## Computed substitution energy and distance to the site's neighbours of some germanium-doped crystals

Using the unnamed code, the substitution energy and distance to the site's neighbours of 8 germanium-doped crystals were calculated with PBEsol. The results are set out in the table below.

```
crystal	crystal structure	defect	substitution energy (eV)	mean distance to neighbours (Å)
AlGa2In3N6	Cm	Ge-doped, cell of 36 atoms	1.14	1.9108
SiC	P3m1	Ge-doped, cell of 70 atoms	4.07	2.1844
CdCu2SiS4	Pmn2_1	Ge-doped, cell of 32 atoms	0.91	2.2480
AlP	NiAs type	Ge-doped, cell of 72 atoms	1.13	2.5407
Y3AlN4	R-3m	Ge-doped, cell of 32 atoms	6.19	2.6048
Co3RuSi4	R3	Ge-doped, cell of 32 atoms	0.87	2.6141
Cu2Sb	P4/nmm	Ge-doped, cell of 24 atoms	0.18	2.6442
Al3NiCuPt	R3m	Ge-doped, cell of 24 atoms	-0.85	2.7408
```

Looking down the column for distance to the site's neighbours, we find the largest value for Ge-doped Al3NiCuPt (2.7408 Å) and the smallest for Ge-doped AlGa2In3N6 (1.9108 Å). There is a tendency for distance to the site's neighbours and substitution energy to run in opposite directions: a larger distance to the site's neighbours generally comes with a lower substitution energy.

Compare Ge-doped Y3AlN4 with Ge-doped AlGa2In3N6. The distance to the site's neighbours of Ge-doped Y3AlN4 is 2.6048 Å, that of Ge-doped AlGa2In3N6 1.9108 Å, and yet the substitution energy of Ge-doped Y3AlN4 (6.19 eV) is higher than that of Ge-doped AlGa2In3N6 (1.14 eV). Compare Ge-doped Y3AlN4 and Ge-doped Co3RuSi4. Their distance to the site's neighbours is almost equal, at 2.6048 Å and 2.6141 Å, whereas the substitution energy is 6.19 eV for the one and 0.87 eV for the other.